Calculated formation energy, band gap and lattice parameter c of crystals of space group I-42m that contain oxygen

This table holds calculated values of the formation energy, band gap and lattice parameter c for 15 crystals of space group I-42m that contain oxygen, obtained with r2SCAN+rVV10 in the unnamed plane-wave code.

```
crystal,formation energy (eV/atom),band gap (eV),c (Å)
TiTa2SnO8,-2.68,0.37,11.110
SrCaSn2O6,-2.54,2.89,8.167
KTi2BiO6,-2.67,2.53,7.881
LaYGa2O6,-3.01,4.11,7.748
Be3CoO4,-2.44,1.69,7.816
LaGa2BiO6,-2.35,2.90,7.830
MgBe3O4,-2.89,6.68,7.785
SrLaZr2O6,-3.57,0.00,8.417
LaScGa2O6,-2.89,3.59,7.625
Be3CdO4,-2.35,3.64,7.784
Zr2TiSnO8,-3.15,2.69,10.396
SrLaTi2O6,-3.60,0.00,7.887
SrLaNb2O6,-3.12,0.00,8.164
LaLuGa2O6,-2.96,4.32,7.717
ZnBe3O4,-2.60,5.15,7.820
```

The lattice parameter c ranges from 7.625 Å for LaScGa2O6 to 11.110 Å for TiTa2SnO8. On the whole, the lattice parameter c falls as the band gap rises, with some exceptions. Compared with LaScGa2O6, MgBe3O4 has a larger band gap, 6.68 eV against 3.59 eV, but a lattice parameter c that is larger, 7.785 Å against 7.625 Å.